The table below lists the Debye temperature and Young's modulus of 15 crystals of space group P-4m2, all calculated with MACE-MPA-0 in MACE.

| crystal | elastic Debye temperature (K) | Young's modulus (GPa) |
|---|---|---|
| NiPd2PtGe2 | 235.97 | 94 |
| MgZnS2 | 344.24 | 65 |
| Co4Ni3Mo | 516.28 | 290 |
| Fe3Co2Pd7 | 386.03 | 207 |
| InAlN2 | 519.92 | 191 |
| ScInN2 | 386.07 | 112 |
| SiGe2Sn | 249.21 | 61 |
| LiGa3As2Se2 | 259.29 | 59 |
| Li2MnCoP2 | 465.54 | 109 |
| GaAlAs2 | 325.13 | 89 |
| TlCuSe2 | 145.08 | 30 |
| Co3Pd3PtW | 349.56 | 220 |
| La4MnFe3Si4 | 257.94 | 70 |
| MnCdTe2 | 163.18 | 34 |
| NiPdPt2Si2 | 287.27 | 138 |

On the whole, the Young's modulus goes up with the Debye temperature: where the Debye temperature is higher, the Young's modulus tends to be higher too. Not every pair fits. MgZnS2 has a Debye temperature of 344.24 K and NiPd2PtGe2 one of 235.97 K, so the Debye temperature of MgZnS2 is higher, but the Young's modulus of MgZnS2 is lower: 65 GPa, compared with 94 GPa for NiPd2PtGe2. MgZnS2 and Co3Pd3PtW have nearly the same Debye temperature (344.24 K and 349.56 K) but clearly different Young's moduli: 65 GPa and 220 GPa.